I run WC calculations in FLEUR for 8 crystals that contain molybdenum, and the table shows the resulting Fermi velocity and density of states near the Fermi level. For the structures, I rely on relaxations done with r2SCAN before the present calculations. No calculation goes into the mean atomic mass. The formula fixes it.

```json
[
  {"crystal": "TiMoC2", "structure": "R-3m", "mean Fermi velocity (×10⁵ m/s)": 5.240, "mean atomic mass (u)": 42, "DOS within 0.2 eV of the Fermi level (states/eV per atom)": 0.336},
  {"crystal": "MoN", "structure": "NiAs type", "mean Fermi velocity (×10⁵ m/s)": 6.800, "mean atomic mass (u)": 55, "DOS within 0.2 eV of the Fermi level (states/eV per atom)": 0.479},
  {"crystal": "WMo", "structure": "CsCl type", "mean Fermi velocity (×10⁵ m/s)": 6.310, "mean atomic mass (u)": 140, "DOS within 0.2 eV of the Fermi level (states/eV per atom)": 0.527},
  {"crystal": "TiAlWMo", "structure": "P4mm", "mean Fermi velocity (×10⁵ m/s)": 2.855, "mean atomic mass (u)": 89, "DOS within 0.2 eV of the Fermi level (states/eV per atom)": 0.580},
  {"crystal": "NbMoN2", "structure": "R-3m", "mean Fermi velocity (×10⁵ m/s)": 5.230, "mean atomic mass (u)": 54, "DOS within 0.2 eV of the Fermi level (states/eV per atom)": 0.681},
  {"crystal": "AgMo3", "structure": "P2/m", "mean Fermi velocity (×10⁵ m/s)": 3.790, "mean atomic mass (u)": 99, "DOS within 0.2 eV of the Fermi level (states/eV per atom)": 0.811},
  {"crystal": "MoN", "structure": "WC type", "mean Fermi velocity (×10⁵ m/s)": 6.267, "mean atomic mass (u)": 55, "DOS within 0.2 eV of the Fermi level (states/eV per atom)": 0.547},
  {"crystal": "HfMoCN", "structure": "P3m1", "mean Fermi velocity (×10⁵ m/s)": 3.187, "mean atomic mass (u)": 75, "DOS within 0.2 eV of the Fermi level (states/eV per atom)": 0.691}
]
```

The density of states near the Fermi level ranges from 0.336 states/eV per atom for TiMoC2 up to 0.811 states/eV per atom for AgMo3. As a rule, though not a strict one, a crystal with a higher density of states near the Fermi level has a lower Fermi velocity. Compare WMo with TiMoC2. The density of states near the Fermi level is 0.527 states/eV per atom for WMo and 0.336 states/eV per atom for TiMoC2. The Fermi velocity is 6.310 ×10⁵ m/s and 5.240 ×10⁵ m/s. So WMo has the higher density of states near the Fermi level and yet the higher Fermi velocity. The density of states near the Fermi level hardly separates NbMoN2 (0.681 states/eV per atom) from HfMoCN (0.691 states/eV per atom), while the Fermi velocity does: 5.230 ×10⁵ m/s for NbMoN2, 3.187 ×10⁵ m/s for HfMoCN.